How point defects in crystals that contain oxygen differ in maximum atomic spin moment, maximum gap near the Fermi level and substitution energy

Collected below are 6 point defects in crystals that contain oxygen and their maximum atomic spin moment, maximum gap near the Fermi level and substitution energy, each value the result of a PBE calculation in Quantum ESPRESSO.

```
crystal    crystal structure                      defect  max. spin moment of an atom (μB)  max. gap near the Fermi level (eV)  substitution energy (eV)
VAl3O6                    R3  Ti-doped, cell of 40 atoms                               1.7                                3.02                      −1.6
SiO2                     R32  Al-doped, cell of 27 atoms                               0.1                                5.35                       2.4
Li2VAlO4                P2/m  Ga-doped, cell of 32 atoms                               1.5                                1.95                       3.0
Si2N2O                Cmc2_1   B-doped, cell of 30 atoms                               0.2                                4.81                       3.0
MgHfSi2O7                 C2  Au-doped, cell of 44 atoms                               0.5                                2.57                       7.1
ZrHf2TiO8                I-4  Cu-doped, cell of 48 atoms                               1.0                                2.56                      10.2
```

Where the maximum gap near the Fermi level is larger, the maximum atomic spin moment is mostly smaller. Not every pair fits. With a maximum gap near the Fermi level of 3.02 eV, Ti-doped VAl3O6 is ahead of Cu-doped ZrHf2TiO8 at 2.56 eV, but its maximum atomic spin moment of 1.7 μB is larger than the 1.0 μB of Cu-doped ZrHf2TiO8.

Al-doped SiO2 tops the list for maximum gap near the Fermi level with 5.35 eV, while Ga-doped Li2VAlO4 comes last with 1.95 eV. Split the table in two. The 3 crystals that contain silicon average 4.24 eV in maximum gap near the Fermi level, the remainder 2.51 eV.

Each defect is neutral, and its energy assumes that atoms are exchanged with the pure elements.